## Crystals that contain cadmium: effective hole mass, band gap and volume per atom

The table below lists the effective hole mass, band gap and volume per atom of 11 crystals that contain cadmium. I calculated all values with r2SCAN in VASP 6.6.1.

```json
[
  {"crystal": "CdSnTeSe (Ima2)", "hole mass (mₑ)": 0.26, "band gap (eV)": 0.355, "volume per atom (Å³)": 29.3},
  {"crystal": "CdSe3C (R-3c)", "hole mass (mₑ)": 0.74, "band gap (eV)": 0.542, "volume per atom (Å³)": 23.6},
  {"crystal": "CdHgS2 (Cm)", "hole mass (mₑ)": 0.23, "band gap (eV)": 0.649, "volume per atom (Å³)": 25.8},
  {"crystal": "Cd10Te8SeS (Pm)", "hole mass (mₑ)": 0.22, "band gap (eV)": 0.761, "volume per atom (Å³)": 33.5},
  {"crystal": "CdAg2SiSe2S2 (C2)", "hole mass (mₑ)": 1.02, "band gap (eV)": 1.087, "volume per atom (Å³)": 23.8},
  {"crystal": "Zn2Cd4Se3S3 (P3m1)", "hole mass (mₑ)": 0.38, "band gap (eV)": 1.229, "volume per atom (Å³)": 25.1},
  {"crystal": "MgCd2Se3 (P3m1)", "hole mass (mₑ)": 0.34, "band gap (eV)": 1.522, "volume per atom (Å³)": 28.0},
  {"crystal": "MgZnCd2Te4 (Cm)", "hole mass (mₑ)": 0.28, "band gap (eV)": 1.621, "volume per atom (Å³)": 33.1},
  {"crystal": "ZnCd5S6 (Cm)", "hole mass (mₑ)": 0.36, "band gap (eV)": 1.637, "volume per atom (Å³)": 24.4},
  {"crystal": "BeCdSeS (Pmm2)", "hole mass (mₑ)": 0.40, "band gap (eV)": 2.034, "volume per atom (Å³)": 20.9},
  {"crystal": "CsLuCdSe3 (Cmcm)", "hole mass (mₑ)": 0.52, "band gap (eV)": 2.668, "volume per atom (Å³)": 31.4}
]
```

The largest effective hole mass in the table belongs to CdAg2SiSe2S2, at 1.02 mₑ, and the smallest to Cd10Te8SeS, at 0.22 mₑ. Crystals with a larger effective hole mass mostly turn out to have a smaller volume per atom. CsLuCdSe3 and CdHgS2 break the pattern. With 0.52 mₑ, CsLuCdSe3 has the larger effective hole mass (against 0.23 mₑ for CdHgS2), while its volume per atom of 31.4 Å³ is larger than the 25.8 Å³ of CdHgS2. A further case is CdAg2SiSe2S2 compared with BeCdSeS. Here CdAg2SiSe2S2 has the larger effective hole mass (1.02 mₑ, against 0.40 mₑ for BeCdSeS), and still its volume per atom of 23.8 Å³ is larger than the 20.9 Å³ I obtained for BeCdSeS. Splitting the table in two, I get a mean effective hole mass of 0.25 mₑ for the 3 crystals that contain tellurium and of 0.50 mₑ for the rest.